## The density, density of states near the Fermi level, formation energy and volume per atom of crystals that contain titanium

The table below lists the density, density of states near the Fermi level, formation energy and volume per atom of 9 crystals that contain titanium, all calculated with RPBE in SIESTA 5.4.2.

```
crystal     structure  density (g/cm³)  DOS within 0.2 eV of the Fermi level (states/eV per atom)  formation energy (eV/atom)  volume per atom (Å³)
TiCuIrW          P4mm            13.55                                                      0.799                      -0.081                  14.9
Cs2BaTiS4       P-3m1             3.80                                                      0.759                      -1.344                  31.6
Ti3PdSi4           Pm             4.90                                                      0.696                      -0.555                  15.3
Ti3PtSi4           Pm             6.14                                                      0.648                      -0.573                  15.2
TiMoN2       P6_3/mmc             7.06                                                      0.615                      -0.972                  10.1
Ti3NiSi4           Pm             4.49                                                      0.597                      -0.525                  14.6
HfTiCo4Si4       Cmmm             7.11                                                      0.570                      -0.636                  13.4
HfTiMoN3         P3m1             9.40                                                      0.534                      -1.219                  10.7
TiMoN            P3m1             6.98                                                      0.440                      -0.880                  12.5
```

TiCuIrW has the highest density of states near the Fermi level in the table, 0.799 states/eV per atom, and TiMoN the lowest density of states near the Fermi level, 0.440 states/eV per atom. Where the volume per atom is larger, the density of states near the Fermi level is usually higher as well. One pair that breaks the pattern is Ti3PdSi4 and TiCuIrW. Although Ti3PdSi4 has a larger volume per atom (15.3 Å³, compared with 14.9 Å³ for TiCuIrW), its density of states near the Fermi level is lower (0.696 states/eV per atom, compared with 0.799 states/eV per atom). No single direction emerges for the density of states near the Fermi level in Ti3NiSi4 0.597 states/eV per atom, Ti3PdSi4 0.696 states/eV per atom, Ti3PtSi4 0.648 states/eV per atom, even though only one element changes down a group.